For 14 point defects in crystals that contain mercury, the table gives the distance to the site's neighbours, maximum gap near the Fermi level and change in volume per atom as calculated with PBEsol in VASP.

```
crystal      crystal structure                                                                defect  mean distance to neighbours (Å)  max. gap near the Fermi level (eV)  change in volume (%)
CdHgS2                      Cm                                                              12.5% Bi                             2.71                                0.42                 2.612
CdHgSeS                    R3m    Bi-doped, −3% biaxial strain in the (0001) plane, cell of 28 atoms                             2.72                                0.47                 2.333
Cd3HgTe4                  P3m1                                                              16.7% Bi                             3.03                                0.36                 1.518
Cd3HgSeS3                 P3m1                                                              8.33% In                             2.59                                0.23                 1.226
Zn4HgS5                    R3m                                            As-doped, cell of 30 atoms                             2.48                                0.49                 0.675
Cu2HgSiS4               Pmn2_1                                            Ga-doped, cell of 32 atoms                             2.45                                0.39                -0.519
Zn3HgTe4                  Amm2                                                              12.5% Sb                             2.63                                0.27                -0.659
Cd5HgS6                     Pm                                            Al-doped, cell of 24 atoms                             2.30                                0.72                -0.725
Zn5HgSe3S3                P3m1                                            Cu-doped, cell of 36 atoms                             2.37                                0.52                -0.743
MgHgS2                     R3m  Ga-doped, +1.5% biaxial strain in the (0001) plane, cell of 28 atoms                             2.31                                0.71                -0.789
Zn5HgTe4Se2               P3m1                                             P-doped, cell of 36 atoms                             2.41                                0.34                -1.009
Cd2HgS3                   P3m1                                            Zn-doped, cell of 36 atoms                             2.35                                0.47                -1.567
Zn2BeHgTe4                Pmm2                                            As-doped, cell of 32 atoms                             2.41                                0.87                -1.793
MgCd2HgTe4                  Cm                                                              12.5% Cu                             2.58                                0.49                -2.259
```

The largest change in volume per atom belongs to CdHgS2 with 12.5% Bi (2.612 %), the smallest change in volume per atom to MgCd2HgTe4 with 12.5% Cu (-2.259 %). A larger distance to the site's neighbours generally goes with a larger change in volume per atom. MgCd2HgTe4 with 12.5% Cu and Al-doped Cd5HgS6 run against this tendency. MgCd2HgTe4 with 12.5% Cu has the larger distance to the site's neighbours, 2.58 Å against 2.30 Å, but its change in volume per atom, -2.259 %, is smaller than the -0.725 % of Al-doped Cd5HgS6. As-doped Zn2BeHgTe4 and Ga-doped MgHgS2 deviate too: the larger distance to the site's neighbours belongs to As-doped Zn2BeHgTe4 (2.41 Å, against 2.31 Å for Ga-doped MgHgS2), but so does the smaller change in volume per atom (-1.793 %, against -0.789 %). For Cd3HgSeS3 with 8.33% In, the distance to the site's neighbours is 2.59 Å and the change in volume per atom is 1.226 %. For MgCd2HgTe4 with 12.5% Cu, these are 2.58 Å and -2.259 %. The distance to the site's neighbours is nearly the same, the change in volume per atom clearly is not.